Crystals that contain gallium: band gap, formation energy and effective hole mass

For 7 crystals that contain gallium, the band gap, formation energy and effective hole mass were computed with AM05, using SIESTA. The results are given in the table. With AM05, calculated band gaps tend to be smaller than measured ones, so the values here should be read with that in mind.

| crystal | band gap (eV) | formation energy (eV/atom) | hole mass (mₑ) |
|---|---|---|---|
| AlGa3In4N8 (Pm) | 0.52 | −0.4148 | 0.250 |
| Ga2BN3 (R3) | 2.61 | −0.7050 | 0.608 |
| Na2AlGaS4 (I-4) | 3.17 | −1.1302 | 0.733 |
| Ga3In5S8 (C2) | 0.44 | −0.4610 | 0.377 |
| AlGaO3 (R3c) | 3.66 | −2.4371 | 1.536 |
| Ga5AsP4 (Cm) | 1.46 | −0.3866 | 0.181 |
| Sc2AlGa3N6 (Cm) | 2.44 | −1.1171 | 0.747 |

Crystals with a higher formation energy mostly have a smaller effective hole mass, though this is a tendency and not a strict rule. Sc2AlGa3N6 and Na2AlGaS4 go against this trend. Sc2AlGa3N6 has the higher formation energy of the two (−1.1171 eV/atom against −1.1302 eV/atom), yet its effective hole mass (0.747 mₑ) is larger than that of Na2AlGaS4 (0.733 mₑ). AlGaO3 has the largest effective hole mass in the table (1.536 mₑ), and Ga5AsP4 the smallest (0.181 mₑ). If we separate out the 4 crystals that contain aluminium, their mean effective hole mass comes to 0.817 mₑ, against 0.389 mₑ for the rest.